Using PBE in VASP, the formation energy and volume per atom were calculated for 9 crystals of three elements, and the results are tabulated below. The mean atomic mass is fixed by the formula and does not depend on the calculations.

```
crystal   structure  mean atomic mass (u)  formation energy (eV/atom)  volume per atom (Å³)
MnCoPd         P3m1                 73.43                       0.103                  13.6
V4AlFe       P4/mcc                 47.77                       0.025                  13.8
Zn2NiAu      P4/mmm                 96.61                      −0.204                  14.1
Co2CuS4      spinel                 44.24                      −0.423                  15.2
Zr2InTe3      P-3m1                113.34                      −0.591                  29.0
VPtSi         P-62m                 91.37                      −0.621                  14.4
HoNi2Ge        Pnma                 88.74                      −0.635                  15.8
ZnCdSe2         R3m                 83.93                      −0.640                  26.7
CsRbCl2        R-3m                 72.32                      −1.983                  40.9
```

Of all the entries, CsRbCl2 has the largest volume per atom, at 40.9 Å³. The smallest volume per atom, 13.6 Å³, is found for MnCoPd. Where the formation energy is higher, the volume per atom is mostly smaller. For Zr2InTe3 and HoNi2Ge the order is different: Zr2InTe3 has the higher formation energy (−0.591 eV/atom versus −0.635 eV/atom), while its volume per atom (29.0 Å³) is larger than that of HoNi2Ge (15.8 Å³).